Point defects in crystals that contain molybdenum with their calculated distance to the site's neighbours, density of states near the Fermi level and change in volume per atom

Listed are 6 point defects in crystals that contain molybdenum and their distance to the site's neighbours, density of states near the Fermi level and change in volume per atom. The calculations used LDA and were carried out in the unnamed code.

<table>
<tr><th>crystal</th><th>crystal structure</th><th>defect</th><th>mean distance to neighbours (Å)</th><th>DOS within 0.4 eV of the Fermi level (states/eV per atom)</th><th>change in volume (%)</th></tr>
<tr><td>Ru3Mo</td><td>P6_3/mmc</td><td>16.7% V</td><td>2.66</td><td>1.00</td><td>-0.68</td></tr>
<tr><td>TiTaW2Mo4</td><td>R-3m</td><td>Hf-doped, cell of 32 atoms</td><td>2.74</td><td>0.59</td><td>0.81</td></tr>
<tr><td>Mo2C</td><td>Pbcn</td><td>6.25% W</td><td>2.09</td><td>0.54</td><td>0.05</td></tr>
<tr><td>WMo3N4</td><td>P3m1</td><td>12.5% O</td><td>2.33</td><td>0.45</td><td>1.29</td></tr>
<tr><td>WMoN2</td><td>P3m1</td><td>6.25% O</td><td>2.19</td><td>0.41</td><td>0.25</td></tr>
<tr><td>MoN</td><td>P6_3mc</td><td>In-doped, cell of 32 atoms</td><td>2.28</td><td>0.40</td><td>1.67</td></tr>
</table>

As a rule here, the density of states near the Fermi level is lower in crystals whose change in volume per atom is larger. Not every crystal fits. Hf-doped TiTaW2Mo4 has the larger change in volume per atom (0.81 %, against 0.05 % for Mo2C with 6.25% W) but the higher density of states near the Fermi level (0.59 states/eV per atom, against 0.54 states/eV per atom). At one end of the change in volume per atom column stands In-doped MoN with 1.67 %. At the other end stands Ru3Mo with 16.7% V with -0.68 %.